# Calculated band gap and ionisation energy for a set of films that contain oxygen

The table below lists the band gap and ionisation energy of 9 films that contain oxygen. All values were calculated with LAK in VASP. The calculations rest on crystal structures obtained beforehand by relaxation with PBEsol.

```
crystal,crystal structure,film,band gap (eV),ionisation energy (eV)
InAgO2(11-20),R-3m,6.6 Å,0.941,5.35
Ge3Se2O4(101),–,"7 Å, Se at the surface",1.147,5.53
Ti2SeO3(101),–,"10 Å, Se at the surface",1.265,6.74
Gd2SeO2(0001),–,"12 Å, Se at the surface",1.416,6.68
Ge3S2O4(101),–,"7 Å, S at the surface",1.638,6.63
AlGaO3(11-20),R3c,9.8 Å,2.901,7.44
Si2SeO3(0001),–,"7 Å, Se at the surface",2.923,6.79
Al2SiGeO7(010),Cm,11.8 Å,3.674,7.53
Al2O3(100),–,"12 Å, Al at the surface",5.297,7.33
```

The highest ionisation energy in the table belongs to Al2SiGeO7(010), with 7.53 eV. The lowest ionisation energy is that of InAgO2(11-20), with 5.35 eV. Crystals with a higher ionisation energy generally have a larger band gap as well, although the relation is not strict. Ti2SeO3(101) and Ge3S2O4(101) do not follow the tendency. The ionisation energy is 6.74 eV for Ti2SeO3(101) and 6.63 eV for Ge3S2O4(101), so higher for Ti2SeO3(101), while the band gap of Ti2SeO3(101) (1.265 eV) is smaller than that of Ge3S2O4(101) (1.638 eV). Among the crystals in the table, 3 contain aluminium. Their mean ionisation energy is 7.43 eV, compared with 6.29 eV for the remainder.